The table lists shear modulus, lattice parameter c and maximum zone-centre phonon frequency without LO shift for 6 crystals of space group P2_1/m that contain oxygen. All values were calculated with MACE-MPA-0+D3(BJ) in MACE.

| crystal | shear modulus (GPa) | c (Å) | max. phonon at Γ, no LO shift (cm⁻¹) |
|---|---|---|---|
| Lu2Si2O7 | 70 | 7.2496 | 1034.86 |
| LuYO3 | 52 | 6.2716 | 582.82 |
| La2Si2O7 | 42 | 7.5969 | 999.58 |
| CuSO3 | 22 | 7.3665 | 920.30 |
| AgSO3 | 17 | 7.4793 | 1081.72 |
| TiVO4 | 15 | 8.6931 | 959.61 |

The highest shear modulus is found for Lu2Si2O7 (70 GPa), the lowest for TiVO4 (15 GPa). A larger lattice parameter c mostly goes with a lower shear modulus here. The trend is not followed by Lu2Si2O7 and LuYO3. The lattice parameter c of Lu2Si2O7 is larger (7.2496 Å, against 6.2716 Å for LuYO3), while the shear modulus of Lu2Si2O7, at 70 GPa, is higher than the 52 GPa of LuYO3.